# Table of volume per atom, electron mean free path at 300 K and phonon-limited resistivity at 300 K for crystals of space group P-31m

For 12 crystals of space group P-31m I computed the volume per atom, electron mean free path at 300 K and phonon-limited resistivity at 300 K using PBEsol as implemented in the unnamed code. The values are collected below.

```
crystal  volume per atom (Å³)  electron mean free path at 300 K (nm)  resistivity from phonons at 300 K (μΩ cm)
Nb2C                     13.7                                    6.4                                       34.3
Sc6O                     20.1                                    2.2                                       56.2
Y6O                      26.4                                    2.0                                       70.1
Ti6O                     14.8                                    3.2                                       62.2
W2C                      12.3                                    2.7                                       38.7
Ta6CN2                   13.3                                    7.0                                       25.3
Nb2N                     13.2                                    5.9                                       26.1
V6CN2                    10.3                                    4.5                                       30.5
Mo2C                     12.2                                    2.6                                       41.0
Nb6CN2                   13.4                                    7.3                                       24.4
Mo2N                     12.0                                    2.4                                       47.3
Ti2N                     11.9                                    2.3                                       89.5
```

There is no clear tendency linking the phonon-limited resistivity at 300 K to the volume per atom among these crystals.